Crystals that contain scandium: minimum direct gaps

For 10 crystals that contain scandium, the minimum direct gaps were calculated with PBE, using VASP 6.6.1, and the results are collected in the following table. Prior to these calculations, all structures were relaxed with LDA. It should be kept in mind that the mean atomic mass is determined by the formula, not by the calculations.

| crystal | mean atomic mass (u) | minimum direct gap (eV) |
|---|---|---|
| ScAlO3 (R3c) | 24 | 4.962 |
| Sc2TiSiO7 (Cm) | 25 | 4.312 |
| Sc3AlInN5 (R3m) | 35 | 1.629 |
| ScAlInN3 (C2/m) | 38 | 2.659 |
| La2ScAlO6 (P4/mmm) | 45 | 2.933 |
| ScInN2 (Pmmn) | 47 | 2.038 |
| YScInN3 (C2/m) | 48 | 1.061 |
| La2YScO6 (P4/mmm) | 51 | 1.841 |
| LuSc2BiO6 (P4/mmm) | 57 | 1.413 |
| ScNbCo2Sb2 (R3m) | 83 | 1.216 |

In general, the minimum direct gap decreases as the mean atomic mass increases, although the correspondence is not strict. La2ScAlO6 departs from this tendency. Its mean atomic mass is higher than that of Sc3AlInN5 (45 u against 35 u), yet its minimum direct gap is larger (2.933 eV against 1.629 eV). The minimum direct gap is largest for ScAlO3, at 4.962 eV, and smallest for YScInN3, at 1.061 eV. The 5 crystals that contain oxygen have a mean minimum direct gap of 3.092 eV, compared with 1.721 eV for the remainder.